Hydrogen interstitials in crystals that contain oxygen compared by defect formation energy and maximum gap near the Fermi level

Below are 8 hydrogen interstitials in crystals that contain oxygen. For each, the table gives defect formation energy and maximum gap near the Fermi level, calculated with PBE in GPAW.

| crystal | crystal structure | defect | defect formation energy (eV) | max. gap near the Fermi level (eV) |
|---|---|---|---|---|
| HfGe2SnO8 | I-4 | H interstitial, cell of 25 atoms | 1.54 | 2.0 |
| InBO3 | R-3c | H interstitial, cell of 41 atoms | 1.77 | 2.5 |
| GeSn3O8 | Cmmm | H interstitial, cell of 25 atoms | 0.42 | 0.8 |
| Mg3ZnO4 | Pm-3m | H interstitial, cell of 33 atoms | 3.19 | 1.5 |
| MgZn5O6 | Cm | H interstitial, cell of 25 atoms | 1.40 | 0.9 |
| SiO2 | C2 | H interstitial, cell of 25 atoms | 2.27 | 4.7 |
| Fe2SbAsO6 | R3m | H interstitial, cell of 31 atoms | 1.42 | 0.5 |
| SiGeSn2O8 | Cmmm | H interstitial, cell of 25 atoms | 0.91 | 1.2 |

Crystals with a higher defect formation energy mostly have a larger maximum gap near the Fermi level as well. The trend is not strict. The H interstitial in Mg3ZnO4 goes against this. Its defect formation energy is higher than that of the H interstitial in InBO3, 3.19 eV against 1.77 eV. Yet its maximum gap near the Fermi level is smaller: 1.5 eV against 2.5 eV. Neutral defects are considered. Atoms are exchanged with the pure elements when the energies are computed.